The following table holds calculated values. It gives the Poisson's ratio, transverse speed of sound, longitudinal speed of sound and minimum optical phonon frequency for 12 crystals that contain ruthenium. The calculations used PBE in CP2K 2026.2.

```
crystal,Poisson's ratio,transverse speed of sound (km/s),longitudinal speed of sound (km/s),min. optical phonon at Γ (cm⁻¹)
Hf2NiRu (Heusler),0.366,1.97,4.289,116.56
NiRuGe2 (P2_1),0.311,2.66,5.085,103.35
Ru3Sb (Pmmn),0.362,2.45,5.264,84.36
LaRu4As12 (Im-3),0.253,3.13,5.435,61.44
RuSe2 (Pnnm),0.237,3.28,5.591,123.04
PdRu (P4/mmm),0.295,3.08,5.721,154.60
Al2Ru (antifluorite),0.353,2.83,5.929,252.75
RuAs2 (Pnnm),0.215,3.62,6.000,124.60
CoRuSi2 (P4/mmm),0.349,3.17,6.589,124.06
Al2NiRu (P4/mmm),0.260,3.82,6.714,167.88
RhRu3 (Cu3Au type),0.229,4.05,6.824,118.73
Al2CoRu (Heusler),0.253,4.00,6.959,215.30
```

Where the minimum optical phonon frequency is higher, the longitudinal speed of sound is usually higher too. PdRu and RhRu3 form an exception. PdRu has the higher minimum optical phonon frequency of the two, with 154.60 cm⁻¹ against 118.73 cm⁻¹. Its longitudinal speed of sound, however, is lower, with 5.721 km/s against 6.824 km/s. Hf2NiRu and LaRu4As12 form another exception. Hf2NiRu has the higher minimum optical phonon frequency, at 116.56 cm⁻¹ against 61.44 cm⁻¹. Yet its longitudinal speed of sound is lower, at 4.289 km/s against 5.435 km/s. Compare Hf2NiRu with RhRu3. Their minimum optical phonon frequency is close, at 116.56 cm⁻¹ and 118.73 cm⁻¹. Their longitudinal speed of sound is clearly different, at 4.289 km/s and 6.824 km/s. The 3 crystals that contain aluminium have a mean minimum optical phonon frequency of 211.98 cm⁻¹. The remaining crystals have a mean of 112.30 cm⁻¹.